# Crystals that contain platinum: calculated density, degree of spin polarisation near the Fermi level and mean nearest-neighbour distance

Using PBEsol in Quantum ESPRESSO, we calculated the density, degree of spin polarisation near the Fermi level and mean nearest-neighbour distance of 11 crystals that contain platinum, which the table below summarizes. Unlike the other columns, the mean atomic mass is derived from the formula rather than calculated.

```
crystal,structure,density (g/cm³),mean atomic mass (u),degree of spin polarisation (%),mean nearest-neighbour distance (Å)
FePt,CsCl type,15.267,125,82.3,2.6074
MnPtSb,half-Heusler,10.669,124,80.6,2.6586
Fe2Pt,P-3m1,13.080,102,69.2,2.5862
MnPtSi,half-Heusler,9.777,93,65.9,2.4847
FeNi2Pt,R-3m,12.663,92,65.0,2.4833
Fe2Co2NiPt,Amm2,11.547,81,57.6,2.4997
FeNi2Pt,Pmma,12.786,92,54.8,2.4630
Fe2Ni3Pt3,Pmm2,14.362,109,54.2,2.4965
Fe2Co3Ni2Pt,Pmmm,11.101,75,53.8,2.4663
Co3Pt2Re3,P-6m2,17.827,141,16.5,2.5794
V2CoPtSi4,Pm,7.463,59,5.5,2.3735
```

Values of the degree of spin polarisation near the Fermi level lie between 5.5 %, for V2CoPtSi4, and 82.3 %, for FePt. The degree of spin polarisation near the Fermi level mostly increases together with the mean nearest-neighbour distance. Compared with FeNi2Pt (R-3m), Co3Pt2Re3 has a larger mean nearest-neighbour distance (2.5794 Å against 2.4833 Å) but a lower degree of spin polarisation near the Fermi level (16.5 % against 65.0 %), contrary to the trend.